The table below lists the calculated work function, surface energy and mean nearest-neighbour distance of 10 films with (110) faces, obtained with r2SCAN in VASP 6.6.1.

```
crystal,crystal structure,film,work function (eV),surface energy (J/m²),mean nearest-neighbour distance (Å)
LaC2(110),I4/mmm,11.0 Å,2.2,0.66,1.741
ZrTi2CN2(110),I4mm,6.5 Å,2.9,1.51,2.101
HfTiCN(110),P4/mmm,11.0 Å,2.9,1.64,2.136
SrPd2BiP(110),I4mm,4.4 Å,3.7,0.61,2.529
HfNiSn(110),half-Heusler,6.5 Å,4.4,2.10,2.567
NbW4(110),I4/mmm,6.7 Å,4.8,3.41,2.690
Ta(110),bcc,9.3 Å,4.9,2.51,2.778
VWGe4(110),C2/m,12.2 Å,4.9,1.64,2.621
WAs(110),I4_1md,4.7 Å,4.9,1.06,2.522
Cu2AgPt(110),Pmm2,4.4 Å,5.0,1.35,2.591
```

Next, set mean nearest-neighbour distance against work function. On the whole, the crystals with a larger mean nearest-neighbour distance are those with a larger work function. Against the tendency, HfNiSn(110) combines a larger mean nearest-neighbour distance than WAs(110) (2.567 Å against 2.522 Å) with a work function that is smaller (4.4 eV against 4.9 eV).